This table holds the change in volume per atom and maximum gap near the Fermi level that I calculated for 10 point defects in crystals that contain germanium. The calculations were done with r2SCAN in the unnamed code.

| crystal | crystal structure | defect | change in volume (%) | max. gap near the Fermi level (eV) |
|---|---|---|---|---|
| GeO2 | rutile | 25% Se | 6.649 | 1.9 |
| Th2SiGeO8 | I-4m2 | Al-doped, cell of 48 atoms | −0.244 | 5.1 |
| Si5GeN8 | Pm | S-doped, cell of 42 atoms | 2.610 | 3.7 |
| Al6Ge5 | R-3c | Sn-doped, cell of 44 atoms | 1.305 | 0.5 |
| Na2Ge3P3 | C2/m | Ca-doped, cell of 32 atoms | −0.335 | 1.2 |
| Si7Ge3 | Cm | P-doped, cell of 30 atoms | −0.814 | 0.8 |
| Ge3N4 | P6_3/m | Zn-doped, cell of 42 atoms | 1.165 | 1.8 |
| SiGe | zinc blende | Sb-doped, cell of 54 atoms | 0.997 | 0.8 |
| GeSe2 | I-42d | Si-doped, cell of 48 atoms | −0.376 | 2.0 |
| GeNi2O4 | spinel | Sb-doped, cell of 28 atoms | 5.876 | 1.1 |

The change in volume per atom and the maximum gap near the Fermi level do not appear to be related in any clear way here.